Worked example: minimum direct gap and formation energy of crystals that contain tin

Here the minimum direct gap and formation energy of 9 crystals that contain tin are shown. Each value was calculated in VASP, with rev-vdW-DF2 as the method.

| crystal | minimum direct gap (eV) | formation energy (eV/atom) |
|---|---|---|
| SnPbTeS (Amm2) | 0.58 | -0.36 |
| Sn8TeSe5S2 (Pm) | 0.70 | -0.47 |
| CdSn3O4 (Cm) | 0.98 | -1.25 |
| Pt2SnS6 (C2/m) | 1.27 | -0.50 |
| ZnSnO2 (P4/nmm) | 1.53 | -1.30 |
| SnO (Cmce) | 1.67 | -1.33 |
| WSiSnO6 (R3) | 1.73 | -2.08 |
| SnPb3O6 (R3) | 1.74 | -1.35 |
| CaSnCl4 (P4/nmm) | 3.14 | -1.69 |

In general, the formation energy tends to be lower where the minimum direct gap is larger. This is a tendency, not a strict rule. Not all crystals follow the trend, as Pt2SnS6 and CdSn3O4 show. The minimum direct gap is larger for Pt2SnS6 (1.27 eV versus 0.98 eV), but the formation energy of Pt2SnS6, -0.50 eV/atom, is higher than that of CdSn3O4, -1.25 eV/atom. A mean minimum direct gap of 0.85 eV is found for the 3 crystals that contain sulfur, and one of 1.80 eV for all the others. The minimum direct gap of WSiSnO6 (1.73 eV) is close to that of SnPb3O6 (1.74 eV). Their formation energy, however, differs clearly, with -2.08 eV/atom for WSiSnO6 against -1.35 eV/atom for SnPb3O6. The largest minimum direct gap in the table is found for CaSnCl4 (3.14 eV), and the smallest minimum direct gap for SnPbTeS (0.58 eV).